**Volume per atom and formation energy for a set of crystals that contain tellurium**

The table below lists the volume per atom and formation energy of 15 crystals that contain tellurium, calculated with MACE-MPA-0 in MACE.

```
crystal             volume per atom (Å³)  formation energy (eV/atom)
HfTeO4 (Cmmm)                      13.68                      -2.334
LiBiTeO6 (Imma)                    16.07                      -1.131
Na2TeO4 (Cmcm)                     16.16                      -1.502
Ni4Te3Se (P-3m1)                   17.98                      -0.205
Sb3As5Te6 (Pm)                     28.78                      -0.033
GaInTeSe (Amm2)                    29.50                      -0.412
LaSmSb2Te2 (P4mm)                  30.64                      -1.236
Mg3Cd2Te2Se3 (R3m)                 31.12                      -0.881
Pb4Te2SeS (C2/m)                   32.02                      -0.485
Mg3PbTe2Se2 (Cm)                   32.66                      -0.864
Zn2PbTe2Se (Imm2)                  32.95                      -0.425
Mg6Te5Se (P3m1)                    33.22                      -0.950
Pb6Te4SeS (Cmmm)                   33.29                      -0.442
MgCdTe2 (P-4m2)                    35.74                      -0.689
Ca2TeSe (R3m)                      40.67                      -1.608
```

The volume per atom does not appear to follow the formation energy in any consistent way across this set of crystals. Among these crystals, the formation energy is highest for Sb3As5Te6 (-0.033 eV/atom) and lowest for HfTeO4 (-2.334 eV/atom).